Computed mean nearest-neighbour distance and density of crystals of space group P-4m2 that contain oxygen

This page collects 8 crystals of space group P-4m2 that contain oxygen together with their mean nearest-neighbour distance and density, which we calculated with rigid-ion Morse using LAMMPS. The mean atomic mass is not a result of the calculations but follows directly from the chemical formula.

```
crystal    mean nearest-neighbour distance (Å)  mean atomic mass (u)  density (g/cm³)
Si3GeO8                                  1.615                 23.74             2.20
TiSi3O8                                  1.621                 21.68             1.95
Si2GeSnO8                                1.643                 31.29             2.52
Zr2SiGeO8                                1.722                 34.26             2.23
GeSnO4                                   1.872                 42.56             6.24
GeSn3O8                                  1.960                 46.40             6.17
ZnCoO2                                   1.969                 39.08             5.49
Mg5ZnO6                                  1.982                 23.57             2.63
```

Looking at the mean nearest-neighbour distance, the values span from 1.615 Å for Si3GeO8 to 1.982 Å for Mg5ZnO6. Sorting the table by density shows the mean nearest-neighbour distance mostly rising with it, so crystals with a higher density usually have a larger mean nearest-neighbour distance. One exception to this is GeSnO4, which has a higher density than Mg5ZnO6 (6.24 g/cm³ against 2.63 g/cm³), yet its mean nearest-neighbour distance of 1.872 Å is smaller than the 1.982 Å of Mg5ZnO6.